This table covers 9 crystals of space group P3m1. It shows minimum direct gaps. These were computed with LDA, using PySCF. The atomic positions and cells were first relaxed with r2SCAN. The mean atomic mass does not depend on the method. It follows from the formula.

| crystal | minimum direct gap (eV) | mean atomic mass (u) |
|---|---|---|
| YScGaN3 | 1.687 | 40.93 |
| CdPbS2 | 1.675 | 95.93 |
| Mg2TeSe | 1.472 | 63.80 |
| CdPbSe2 | 1.376 | 119.39 |
| GaB2PN2 | 1.339 | 25.06 |
| AlGaInP3 | 0.919 | 50.74 |
| InB2PN2 | 0.453 | 32.57 |
| Si3Ge5 | 0.349 | 55.93 |
| Zn2TeSe | 0.333 | 84.33 |

Minimum direct gap does not tell us much about mean atomic mass here. There is no clear pattern. The minimum direct gap of YScGaN3 is 1.687 eV. For CdPbS2, it is 1.675 eV, nearly the same. But the mean atomic mass values are 40.93 u and 95.93 u. YScGaN3 has the largest minimum direct gap, at 1.687 eV. Zn2TeSe has the smallest, at 0.333 eV.